## Calculated distance to the site's neighbours, maximum gap near the Fermi level and change in volume per atom for point defects in crystals that contain antimony

Here we collect 7 point defects in crystals that contain antimony. For each, the distance to the site's neighbours, maximum gap near the Fermi level and change in volume per atom were calculated with r2SCAN, using the unnamed plane-wave code.

```json
[
  {"crystal": "GaSb", "crystal structure": "zinc blende", "defect": "Ca-doped, cell of 32 atoms", "mean distance to neighbours (Å)": 2.97, "max. gap near the Fermi level (eV)": 0.28, "change in volume (%)": 2.929},
  {"crystal": "AlGaInSb2P", "crystal structure": "C222_1", "defect": "Si-doped, cell of 24 atoms", "mean distance to neighbours (Å)": 2.62, "max. gap near the Fermi level (eV)": 0.39, "change in volume (%)": 0.560},
  {"crystal": "Al3GaSb2AsP", "crystal structure": "Pm", "defect": "Te-doped, cell of 32 atoms", "mean distance to neighbours (Å)": 2.74, "max. gap near the Fermi level (eV)": 1.13, "change in volume (%)": 0.462},
  {"crystal": "AlGa5SbAs5", "crystal structure": "P3m1", "defect": "5% Ge", "mean distance to neighbours (Å)": 2.43, "max. gap near the Fermi level (eV)": 0.30, "change in volume (%)": -0.075},
  {"crystal": "CaSb2O6", "crystal structure": "P-31m", "defect": "Ge-doped, cell of 72 atoms", "mean distance to neighbours (Å)": 1.91, "max. gap near the Fermi level (eV)": 3.47, "change in volume (%)": -0.694},
  {"crystal": "Al4SbAsP2", "crystal structure": "R3m", "defect": "Se-doped, cell of 32 atoms", "mean distance to neighbours (Å)": 2.55, "max. gap near the Fermi level (eV)": 0.88, "change in volume (%)": -1.766},
  {"crystal": "BaSb2O6", "crystal structure": "P-31m", "defect": "Y-doped, cell of 54 atoms", "mean distance to neighbours (Å)": 2.46, "max. gap near the Fermi level (eV)": 3.51, "change in volume (%)": -2.764}
]
```

There is a general tendency for the maximum gap near the Fermi level to be smaller in crystals whose change in volume per atom is larger. Compare Si-doped AlGaInSb2P with AlGa5SbAs5 with 5% Ge. Although the change in volume per atom of Si-doped AlGaInSb2P (0.560 %) is larger than that of AlGa5SbAs5 with 5% Ge (-0.075 %), the maximum gap near the Fermi level of Si-doped AlGaInSb2P (0.39 eV) is larger than that of AlGa5SbAs5 with 5% Ge (0.30 eV). Among these crystals, Ca-doped GaSb has the largest change in volume per atom, at 2.929 %, and Y-doped BaSb2O6 the smallest change in volume per atom, at -2.764 %. The 4 crystals that contain gallium have a mean change in volume per atom of 0.969 %, while the others have a mean of -1.741 %.